Using Quantum ESPRESSO, we computed the density of states near the Fermi level and formation energy of 13 crystals of space group P4/mmm that contain oxygen at the PBEsol level. The results are listed in the table.

\begin{tabular}{lrr}
\hline
crystal & DOS within 0.2 eV of the Fermi level (states/eV per atom) & formation energy (eV/atom) \\
\hline
Ca2VGeO6 & 0.19 & -2.554 \\
La2HgGeO6 & 0.24 & -1.964 \\
BaMoSO2 & 0.45 & -1.864 \\
Sr2VFeO6 & 0.26 & -2.529 \\
TaPb2BiO6 & 0.19 & -1.525 \\
ZrCo2PbO6 & 0.53 & -1.524 \\
NaInO & 0.21 & -0.941 \\
ScAlGa2O6 & 0.62 & -1.551 \\
La2VPtO6 & 0.47 & -2.307 \\
V2GaAgO6 & 0.31 & -1.639 \\
BaHfTi2O6 & 0.45 & -2.833 \\
CaMoSO2 & 0.48 & -1.898 \\
SrMoSO2 & 0.50 & -1.923 \\
\hline
\end{tabular}

The density of states near the Fermi level shows no monotonic trend along CaMoSO2 0.48 states/eV per atom, SrMoSO2 0.50 states/eV per atom, BaMoSO2 0.45 states/eV per atom, although only one element changes, descending through its group. The density of states near the Fermi level and the formation energy vary largely independently of one another in the present data.